Using SevenNet with SevenNet-0, the formation energy, density and lattice parameter a were computed for 15 crystals of space group F-43m that contain oxygen. The table below summarises the results.

| crystal | formation energy (eV/atom) | density (g/cm³) | a (Å) |
|---|---|---|---|
| CaMgRh4O8 | -1.321 | 5.815 | 8.836 |
| NaSrLaTeO6 | -2.206 | 5.753 | 8.175 |
| KLaTiNbO6 | -2.860 | 5.373 | 8.004 |
| KSrZrBiO6 | -2.204 | 5.811 | 8.424 |
| ZnIn4CdO8 | -1.510 | 6.529 | 9.199 |
| HfTiSnPbO6 | -2.393 | 8.080 | 8.107 |
| SrZrSnPbO6 | -2.344 | 6.948 | 8.312 |
| SrDyPbSbO6 | -2.285 | 7.567 | 8.399 |
| KNaNbSbO6 | -2.012 | 4.778 | 8.032 |
| SrLaTiAlO6 | -3.246 | 5.667 | 7.751 |
| CaZrNbPbO6 | -2.527 | 6.194 | 8.270 |
| Al4CdCuO8 | -2.377 | 4.724 | 8.335 |
| BaNaSnBiO6 | -1.635 | 6.530 | 8.406 |
| LiInIr4O8 | -0.777 | 9.667 | 8.878 |
| BaSrZrTiO6 | -3.197 | 5.522 | 8.210 |

The table showed a tendency for the lattice parameter a to be larger in crystals where the formation energy was higher. One exception was KNaNbSbO6, whose formation energy of -2.012 eV/atom was higher than the -2.377 eV/atom of Al4CdCuO8, while its lattice parameter a, 8.032 Å, was smaller than that of Al4CdCuO8, 8.335 Å. For the 3 crystals in the table that contain lanthanum, the lattice parameter a averaged 7.977 Å. The remaining crystals averaged 8.451 Å.